The following Fermi velocity and elastic constant C11 values were obtained from SIESTA 5.4.2 calculations with WC. The set comprised 6 elemental crystals.

| crystal | structure | mean Fermi velocity (×10⁵ m/s) | C11 (GPa) |
|---|---|---|---|
| Na | bcc | 11.27 | 10.3 |
| Mg | I4/mmm | 10.72 | 27.7 |
| In | bcc | 14.89 | 41.9 |
| Sn | I4/mmm | 14.97 | 62.2 |
| Ag | P6_3/mmc | 13.81 | 155.3 |
| As | Pm-3m | 16.18 | 195.3 |

As a rule, where the Fermi velocity was higher, the elastic constant C11 was higher too. The trend did not hold for Na compared with Mg. Although Na had the higher Fermi velocity (11.27 ×10⁵ m/s versus 10.72 ×10⁵ m/s), its elastic constant C11 (10.3 GPa) was lower than that of Mg (27.7 GPa).